### Band gap and volume per atom across a set of crystals of space group Fm-3m

Using VASP 6.6.1 at the r2SCAN level, we computed the band gap and volume per atom of 8 crystals of space group Fm-3m. The table collects these results.

```
crystal     band gap (eV)  volume per atom (Å³)
Ba2ZnWO6             3.40                 13.47
Sr2ZnWO6             3.26                 12.62
Ca2ZnWO6             3.07                 12.09
Ba2ZrTiSe6           0.00                 27.39
ZrHfCd2O6            0.00                 13.59
Na2PbClF6            0.00                 20.95
SrLaNi2S6            0.00                 18.95
Ba2PdWO6             0.00                 14.08
```

Crystals with a larger volume per atom mostly have a smaller band gap, although this is a tendency rather than a strict rule. Compare Ba2ZnWO6 with Ca2ZnWO6. Although Ba2ZnWO6 has the larger volume per atom of the two (13.47 Å³ against 12.09 Å³), its band gap of 3.40 eV is larger than the 3.07 eV of Ca2ZnWO6. The volume per atom is largest for Ba2ZrTiSe6, at 27.39 Å³, and smallest for Ca2ZnWO6, at 12.09 Å³. If we take only the 5 crystals that contain oxygen, we find a mean volume per atom of 13.17 Å³, compared with 22.43 Å³ for all others.